This screening covered 13 crystals that contain titanium. Their mean nearest-neighbour distance and Young's modulus were computed with PET-OMat-S in UPET and are collected in the table. Keep in mind that the mean atomic mass is taken from the formula and is not an output of the calculations.

| crystal | structure | mean nearest-neighbour distance (Å) | Young's modulus (GPa) | mean atomic mass (u) |
|---|---|---|---|---|
| TiAl6Ni | C2/m | 2.6587 | 127.8 | 33.56 |
| Ti3Mo2N5 | R-3m | 2.1232 | 298.3 | 40.55 |
| ZrTi2WSi4 | Pm | 2.5095 | 233.7 | 60.39 |
| Ti2Al5Ag | Amm2 | 2.7726 | 156.8 | 42.31 |
| TiMoC | I4_1md | 2.0574 | 145.8 | 51.94 |
| TiWO5 | Pmn2_1 | 1.8536 | 160.8 | 44.53 |
| Ti3VSi8 | Amm2 | 2.4859 | 224.0 | 34.94 |
| TiSiC2 | Cm | 1.9346 | 181.9 | 24.99 |
| TiMnSi2 | Pmn2_1 | 2.4289 | 205.4 | 39.74 |
| Ti2V3Ge3 | P6_3/mcm | 2.5070 | 175.2 | 58.31 |
| Ti2NiSn | Ama2 | 2.5902 | 67.6 | 68.28 |
| TiNbAl6 | P4/mmm | 2.7207 | 206.5 | 37.83 |
| TiMoN | C2 | 2.0583 | 209.8 | 52.61 |

The Young's modulus ranges from 67.6 GPa for Ti2NiSn to 298.3 GPa for Ti3Mo2N5. We see no consistent pattern linking Young's modulus to mean nearest-neighbour distance among these crystals. TiNbAl6 and TiMoN have nearly the same Young's modulus (206.5 GPa and 209.8 GPa), but their mean nearest-neighbour distance differs clearly: 2.7207 Å against 2.0583 Å.